### Crystals that contain silver: mean nearest-neighbour distance and density

This page collects the calculated mean nearest-neighbour distance and density of 7 crystals that contain silver, obtained with PBE in the unnamed code.

| crystal | structure | mean nearest-neighbour distance (Å) | density (g/cm³) |
|---|---|---|---|
| NbAgH3O | P-1 | 1.8718 | 5.136 |
| Na2LiAgO2 | C2/c | 2.1225 | 3.490 |
| LuAgSO | I-4m2 | 2.4552 | 7.765 |
| Al2NiAg | P2/m | 2.6528 | 6.251 |
| CaLi2Ag3 | P-3m1 | 2.7673 | 5.178 |
| CsLuAg8Sb4 | C2/m | 2.9025 | 8.151 |
| Ag3Sn | Pmmn | 2.9857 | 9.455 |

Density and mean nearest-neighbour distance mostly rise together: a higher density usually means a larger mean nearest-neighbour distance. Compare LuAgSO and CaLi2Ag3: the density of LuAgSO is higher (7.765 g/cm³ against 5.178 g/cm³), but its mean nearest-neighbour distance is smaller (2.4552 Å against 2.7673 Å). The density of NbAgH3O and of CaLi2Ag3 is almost equal, 5.136 g/cm³ and 5.178 g/cm³, yet the mean nearest-neighbour distance differs clearly, 1.8718 Å against 2.7673 Å.